For 6 point defects in crystals that contain phosphorus we ran PBE+D3 calculations in CP2K. The table shows the resulting gap between filled and empty levels and maximum atomic spin moment. We did not relax the structures with the same method. They had already been relaxed with PBEsol.

| crystal | crystal structure | defect | gap between filled and empty levels (eV) | max. spin moment of an atom (μB) |
|---|---|---|---|---|
| Al5GaP6 | P3m1 | Al vacancy (site 3 of 5), cell of 35 atoms | 0.000 | 0.55 |
| AlGa3SbAs2P | Cm | P interstitial, cell of 33 atoms | 0.156 | 0.51 |
| AgPS3 | C2/m | P interstitial, cell of 31 atoms | 0.165 | 0.35 |
| Ga4InP5 | R3m | Ga vacancy (site 3 of 4), cell of 29 atoms | 0.000 | 0.28 |
| GeP | – | As-doped, sheet, cell of 36 atoms | 0.075 | 0.20 |
| Al5As3P2 | Imm2 | As vacancy (site 2 of 2), cell of 29 atoms | 0.000 | 0.20 |

Knowing the gap between filled and empty levels of one of these crystals tells you little about its maximum atomic spin moment.